Density and lattice parameter c of crystals of the NiAs type

Each of the 9 crystals of the NiAs type in this table has its density and lattice parameter c given, calculated with SOGGA in VASP 6.6.1.

| crystal | density (g/cm³) | c (Å) |
|---|---|---|
| ZrSe | 7.4 | 7.37 |
| MnSe | 6.6 | 5.61 |
| PdSn | 9.6 | 5.47 |
| PdTe | 9.4 | 5.57 |
| IrPb | 16.2 | 5.58 |
| HfSe | 11.6 | 7.39 |
| CoSn | 9.1 | 5.14 |
| NiSe | 7.9 | 5.07 |
| PtSn | 13.2 | 5.42 |

The density ranges from 6.6 g/cm³ for MnSe up to 16.2 g/cm³ for IrPb. Sorting by lattice parameter c does not bring the density into any clear order. The lattice parameter c of MnSe is 5.61 Å, that of IrPb 5.58 Å, close to each other. Yet the density is 6.6 g/cm³ for MnSe and 16.2 g/cm³ for IrPb. The 4 crystals that contain selenium have a mean density of 8.4 g/cm³. The others average 11.5 g/cm³.